# Phonon-limited resistivity at 300 K and electron mean free path at 300 K across crystals of space group P-6m2 that contain carbon

We calculate the phonon-limited resistivity at 300 K and electron mean free path at 300 K of 14 crystals of space group P-6m2 that contain carbon with r2SCAN, running the unnamed code, and collect the results in this table. The mean atomic mass does not come from the calculations. It follows directly from the formula.

```
crystal,mean atomic mass (u),resistivity from phonons at 300 K (μΩ cm),electron mean free path at 300 K (nm)
HfAlWC,100.33,72.9,2
HfTaAlC,99.61,28.8,8
HfWC2,96.59,69.2,2
ZrAlWC,78.51,82.6,2
ZrTaAlC,77.79,39.5,5
WMoC2,75.95,10.2,23
V2W3C5,71.35,62.3,3
TiTaAlC,66.95,20.8,10
TiWC2,63.93,76.1,2
TaNb4C2N3,61.86,35.5,5
Ti4InSnC2,56.13,17.3,10
ZrMoC2,52.80,31.4,12
TiMo2CN2,46.63,31.0,9
AlMoC2,36.74,10.9,15
```

ZrAlWC has the highest phonon-limited resistivity at 300 K in the table, at 82.6 μΩ cm, and WMoC2 has the lowest, at 10.2 μΩ cm. The phonon-limited resistivity at 300 K and the electron mean free path at 300 K tend to move in opposite directions: a higher phonon-limited resistivity at 300 K usually comes with a shorter electron mean free path at 300 K.

The tendency does not hold for ZrMoC2 and HfTaAlC. Although ZrMoC2 has a higher phonon-limited resistivity at 300 K (31.4 μΩ cm, against 28.8 μΩ cm for HfTaAlC), its electron mean free path at 300 K of 12 nm is longer than the 8 nm of HfTaAlC. The series TiTaAlC 20.8 μΩ cm, ZrTaAlC 39.5 μΩ cm, HfTaAlC 28.8 μΩ cm replaces one element by the next one down its group, and the phonon-limited resistivity at 300 K changes direction along the way. For the 6 crystals that contain tungsten, the phonon-limited resistivity at 300 K averages 62.2 μΩ cm, compared with 26.9 μΩ cm for the rest.